### Crystals of space group R-3m: densities of states near the Fermi level

Given below are densities of states near the Fermi level of 18 crystals of space group R-3m, as calculated with WC using FLEUR. A separate LDA relaxation preceded these calculations. The mean atomic mass is not a calculated result. It follows from the formula.

```
crystal     DOS within 0.2 eV of the Fermi level (states/eV per atom)  mean atomic mass (u)
MgAg                                                            0.318                    66
MnFe3                                                           1.171                    56
Fe3Pt                                                           0.767                    91
Fe3Rh                                                           0.925                    68
Mo2N                                                            0.559                    69
ZnCu3                                                           0.277                    64
Ti3V2CN4                                                        0.479                    31
NiPt2RuSi2                                                      0.893                   101
NiPt2IrSi2                                                      0.600                   116
CoNiSi4                                                         0.172                    38
W2N                                                             0.543                   127
Fe3Pd                                                           0.772                    68
Ru2N                                                            0.977                    72
MnNi                                                            1.570                    57
FeNi                                                            1.056                    57
Hf3V2CN4                                                        0.456                    71
Fe3Co                                                           0.896                    57
Ta2N                                                            0.585                   125
```

The mean atomic mass and the density of states near the Fermi level vary independently of each other in this set, as far as can be seen. The density of states near the Fermi level ranges from 0.172 states/eV per atom for CoNiSi4 to 1.570 states/eV per atom for MnNi.